**A table of maximum atomic spin moment and work function for films with (11-20) faces**

Listed below are 7 films with (11-20) faces with their maximum atomic spin moment and work function, each worked out in SIESTA with PBE. The structures used here come from an earlier relaxation with PBEsol.

```
crystal          crystal structure                   film  max. spin moment of an atom (μB)  work function (eV)
Co2Ni2Pt(11-20)                R3m                  6.4 Å                              1.96                4.25
CoAg(11-20)                WC type                  5.3 Å                              1.81                4.07
Zr3VW2C6(11-20)                  –  9 Å, V at the surface                              0.73                3.03
MgNiO2(11-20)                 R-3m                  8.9 Å                              1.55                3.67
Ta3V2N5(11-20)                   –  7 Å, V at the surface                              1.47                3.68
CoRh(11-20)                   R-3m                  5.2 Å                              2.07                4.17
FePd(11-20)                   R-3m                  8.0 Å                              3.12                4.20
```

On the whole, crystals with a larger work function also have a larger maximum atomic spin moment, though not every pair follows this. Not every crystal fits, though. Co2Ni2Pt(11-20) has a larger work function than CoRh(11-20) (4.25 eV against 4.17 eV), yet a smaller maximum atomic spin moment (1.96 μB against 2.07 μB). No crystal here goes above the maximum atomic spin moment of FePd(11-20), which is 3.12 μB, or below that of Zr3VW2C6(11-20), which is 0.73 μB.